## Density, mean nearest-neighbour distance and formation energy of crystals that contain tungsten

This table holds calculated density, mean nearest-neighbour distance and formation energy for 13 crystals that contain tungsten. The method is PBEsol, the program GPAW. Mean atomic masses are taken from the formulas, not from the calculations.

| crystal | density (g/cm³) | mean nearest-neighbour distance (Å) | mean atomic mass (u) | formation energy (eV/atom) |
|---|---|---|---|---|
| TaW2Mo (Ama2) | 16.363 | 2.61 | 161.1 | 0.104 |
| TiW4 (R-3m) | 16.709 | 2.71 | 156.6 | -0.103 |
| WSnTe4 (Imma) | 7.309 | 2.75 | 135.5 | 0.011 |
| WSiGe (Cmmm) | 11.112 | 2.63 | 94.9 | -0.215 |
| TaWSi3Ge (P4mm) | 10.101 | 2.64 | 86.9 | -0.380 |
| NbV2WGe8 (Pmmm) | 8.918 | 2.66 | 80.0 | -0.232 |
| WMoN2 (P-6m2) | 12.809 | 2.16 | 77.0 | -0.424 |
| W3MoSi7Ge (Imm2) | 9.341 | 2.59 | 76.4 | -0.422 |
| WMoSi4 (I4_1/amd) | 8.118 | 2.59 | 65.4 | -0.519 |
| ZrTaAl12WMo (Pmm2) | 5.832 | 2.70 | 54.7 | -0.305 |
| Cr2WB3 (Cmcm) | 9.907 | 1.99 | 53.4 | -0.506 |
| WMoO6 (P4/n) | 5.807 | 1.80 | 47.0 | -2.072 |
| NbAl10W (P312) | 4.846 | 2.76 | 45.5 | -0.189 |

TiW4 has the highest density, 16.709 g/cm³, and NbAl10W the lowest, 4.846 g/cm³. Density and mean atomic mass tend to rise together, with a higher density mostly paired with a higher mean atomic mass. Exceptions exist. For WMoN2, the density is 12.809 g/cm³ and the mean atomic mass 77.0 u, for WSnTe4 they are 7.309 g/cm³ and 135.5 u, so the density of WMoN2 is higher while its mean atomic mass is lower. Volume per atom explains the result: 30.8 Å³ for WSnTe4 and 10.0 Å³ for WMoN2. Since density is mean atomic mass over this volume, WSnTe4 is less dense despite its heavier atoms.